# Calculated density of states near the Fermi level, distance to the site's neighbours and substitution energy for lead-doped crystals

We ran HSE06 calculations in the unnamed code on 7 lead-doped crystals, and the table shows the resulting density of states near the Fermi level, distance to the site's neighbours and substitution energy.

| crystal | crystal structure | defect | DOS within 0.4 eV of the Fermi level (states/eV per atom) | mean distance to neighbours (Å) | substitution energy (eV) |
|---|---|---|---|---|---|
| CuSn2Sb3 | Cc | Pb-doped, cell of 36 atoms | 0.067 | 2.916 | 0.4 |
| PtSn2 | fluorite | Pb-doped, cell of 24 atoms | 0.294 | 2.892 | 0.4 |
| In2Pt | antifluorite | Pb-doped, cell of 24 atoms | 0.372 | 2.812 | 0.7 |
| Al3Ni2 | P-3m1 | Pb-doped, cell of 30 atoms | 0.213 | 2.784 | 1.6 |
| Rh | fcc | Pb-doped, cell of 27 atoms | 0.973 | 2.734 | 0.6 |
| Ti2AlN | P6_3/mmc | Pb-doped, cell of 32 atoms | 0.322 | 2.688 | 5.3 |
| AlCo | CsCl type | Pb-doped, cell of 32 atoms | 0.362 | 2.525 | 4.5 |

Looking at the distance to the site's neighbours, the values span from 2.525 Å for Pb-doped AlCo to 2.916 Å for Pb-doped CuSn2Sb3. The substitution energy and the distance to the site's neighbours broadly move in opposite directions here, with a higher substitution energy typically paired with a smaller distance to the site's neighbours. One exception to this is Pb-doped In2Pt, which has a higher substitution energy than Pb-doped Rh (0.7 eV against 0.6 eV), yet its distance to the site's neighbours of 2.812 Å is larger than the 2.734 Å of Pb-doped Rh. Averaged over the 3 crystals that contain aluminium, the distance to the site's neighbours is 2.666 Å, compared with 2.838 Å for the rest. These energies describe neutral defects, where atoms are exchanged with the pure elements.